Distance to the site's neighbours and change in volume per atom for a set of point defects in crystals that contain tin

Table entries give the distance to the site's neighbours and change in volume per atom for 16 point defects in crystals that contain tin. These values come from r2SCAN+rVV10 calculations carried out in the unnamed code.

| crystal | crystal structure | defect | mean distance to neighbours (Å) | change in volume (%) |
|---|---|---|---|---|
| ZnSnO3 | R-3 | Nb-doped, cell of 40 atoms | 2.0181 | 0.742 |
| Sn3F8 | P2_1/c | As-doped, cell of 44 atoms | 2.1310 | 0.065 |
| Si2Ge3Sn | P3m1 | 5.56% B | 2.1671 | -1.620 |
| SnPb3O6 | R-3 | 8.33% In | 2.1751 | -0.886 |
| Si2Sn | P3m1 | Co-doped, cell of 48 atoms | 2.2500 | -1.207 |
| Cu2ZnSnS4 | I-42m | Ru-doped, cell of 32 atoms | 2.2522 | -2.188 |
| SnO | P4/nmm | F-doped, cell of 32 atoms | 2.3672 | -1.623 |
| Cs2SnCl6 | Fm-3m | Sc-doped, cell of 36 atoms | 2.4813 | -0.438 |
| Si2GeSn | Pm | In-doped, +1.5% biaxial strain in the (010) plane, cell of 32 atoms | 2.5858 | -0.244 |
| BeSnAs2 | I-42d | 10% In | 2.6130 | -0.169 |
| AuSn | NiAs type | Ni-doped, cell of 32 atoms | 2.6916 | -2.138 |
| Ir5Sn7 | I4mm | Ru-doped, cell of 36 atoms | 2.7304 | -0.190 |
| Sn4Pb2Se3S3 | Pm | P-doped, cell of 24 atoms | 2.8648 | -3.117 |
| Ge2SnPbSe4 | Pm | 6.25% Cl, +2.25% biaxial strain in the (001) plane | 3.0043 | -0.879 |
| Sn2Pb4Te5Se | P3m1 | In-doped, cell of 36 atoms | 3.0847 | -0.412 |
| Sn | I4/mmm | 6.25% Pb | 3.3675 | 1.713 |

In this table, the change in volume per atom and the distance to the site's neighbours show no clear relation. The distance to the site's neighbours ranges from 2.0181 Å for Nb-doped ZnSnO3 to 3.3675 Å for Sn with 6.25% Pb. The 3 crystals that contain selenium have a mean distance to the site's neighbours of 2.9846 Å. For the others, the mean is 2.4485 Å.